A table of density, formation energy and volume per atom for crystals of space group P6_3/mmc

Using MACE-MPA-0 in MACE 0.3.16, we obtained the density, formation energy and volume per atom of 13 crystals of space group P6_3/mmc. The table shows them. The column for mean atomic mass is derived from the formula rather than calculated.

```
crystal  density (g/cm³)  formation energy (eV/atom)  volume per atom (Å³)  mean atomic mass (u)
NbMn2              8.529                     -0.2182                  13.2                    68
SrSnS3             3.941                     -0.9007                  25.5                    61
GeO2               2.712                     -1.6858                  21.4                    35
MnNiSi             6.802                     -0.4601                  11.5                    47
Fe2Pb             10.984                      0.5759                  16.1                   106
HfCr2             10.365                     -0.0892                  15.1                    94
Zr2CrN             6.443                     -0.5908                  16.0                    62
LaAuO2             7.795                     -2.3492                  19.6                    92
Nb3C2              7.421                     -0.3805                  13.5                    61
NaBiO2             5.656                     -1.2903                  19.4                    66
Zr2TiN             5.961                     -0.8148                  17.0                    61
InAg2              9.249                     -0.0095                  19.8                   110
Ru2C3              8.465                      0.6030                   9.3                    48
```

The highest formation energy in the table belongs to Ru2C3 (0.6030 eV/atom). The lowest formation energy belongs to LaAuO2 (-2.3492 eV/atom). A trend links the two properties. When the formation energy is higher, the density is usually higher as well.

Compare Zr2TiN with LaAuO2. The formation energy of Zr2TiN is higher, at -0.8148 eV/atom against -2.3492 eV/atom. But its density is lower, at 5.961 g/cm³ against 7.795 g/cm³. Ru2C3 and HfCr2 also break the trend. Ru2C3 has the higher formation energy (0.6030 eV/atom vs. -0.0892 eV/atom), yet its density is lower than that of HfCr2 (8.465 g/cm³ vs. 10.365 g/cm³). The mean formation energy is -1.7751 eV/atom among the 3 crystals that contain oxygen and -0.2285 eV/atom among the remaining ones.